Listed below are 11 crystals of two elements together with their minimum direct gaps. These values were obtained from LDA calculations in FLEUR. Structural relaxation was carried out in advance with PBE, not with the method used for the values reported here. Unlike the other columns, the mean atomic mass derives from the chemical formula alone.

```
crystal,structure,mean atomic mass (u),minimum direct gap (eV)
Al2O3,R3m,20.39,3.92
SrO2,I4/mmm,39.87,2.79
CuCl,wurtzite,49.50,0.41
SnO2,P4_2/mnm,50.24,0.52
WO3,Im-3,57.96,0.53
WO3,ReO3 type,57.96,1.56
Sn3N4,I-43d,58.88,0.20
SrS,rock salt,59.84,2.78
LiI,rock salt,66.92,4.02
HfO2,fluorite,70.16,3.54
PbS,rock salt,119.63,0.36
```

Of the crystals in the table, LiI has the largest minimum direct gap, at 4.02 eV, and Sn3N4 has the smallest, at 0.20 eV. The minimum direct gap and the mean atomic mass of these crystals do not appear to be related in any clear way.